Calculated values of degree of spin polarisation near the Fermi level and volume per atom for 11 crystals that contain nickel are given below. All runs used PBE in VASP 6.6.1.

\begin{tabular}{lrrr}
\hline
crystal & structure & degree of spin polarisation (\%) & volume per atom (Å³) \\
\hline
Co2NiIr & Pmmm & 27 & 11.9 \\
Al2CoNiRu & I4mm & 52 & 12.9 \\
MnNi4Pt2Ru & Pmm2 & 4 & 12.9 \\
Ni3Cu & R-3m & 72 & 11.1 \\
Ni3Rh5 & Cmm2 & 2 & 13.0 \\
CrFeNi3Pt3 & P-4m2 & 19 & 13.2 \\
Co4Ni3Cu & P-4m2 & 72 & 11.0 \\
GdGa2Ni & Cmmm & 4 & 18.6 \\
FeNi2Rh & P3m1 & 37 & 12.2 \\
Fe3Ni3Pt & R3m & 65 & 12.2 \\
Co3Ni2Ag & P-3m1 & 72 & 12.1 \\
\hline
\end{tabular}

Averaged over the 4 crystals that contain cobalt, the degree of spin polarisation near the Fermi level was 56 %, against 29 % for the rest. A higher degree of spin polarisation near the Fermi level tended to go with a smaller volume per atom in this table. One case ran the other way: Fe3Ni3Pt, with the higher degree of spin polarisation near the Fermi level (65 % against 27 % for Co2NiIr), had a volume per atom of 12.2 Å³, larger than the 11.9 Å³ of Co2NiIr.